We calculated the band gap and volume per atom of 6 crystals that contain indium with PBE+D3(BJ), using the unnamed plane-wave code, and list them in the following table. The mean atomic mass was obtained from the formula of each crystal, not calculated.

```
crystal          band gap (eV)  mean atomic mass (u)  volume per atom (Å³)
InB5N6 (P-6m2)           0.000                  21.1                  11.4
InB3P2N2 (Imm2)          0.364                  29.7                  14.3
InSb3S6 (R3m)            0.433                  67.2                  23.3
InSb3Se6 (R3m)           0.191                  95.4                  26.0
GaInTeS (R3m)            0.317                  86.1                  27.8
InSb3Te6 (R3m)           0.000                 124.6                  31.1
```

Going down the group, the band gap falls at each step: InSb3S6 0.433 eV, InSb3Se6 0.191 eV, InSb3Te6 0.000 eV. Compared across the table, band gap and mean atomic mass follow no evident pattern.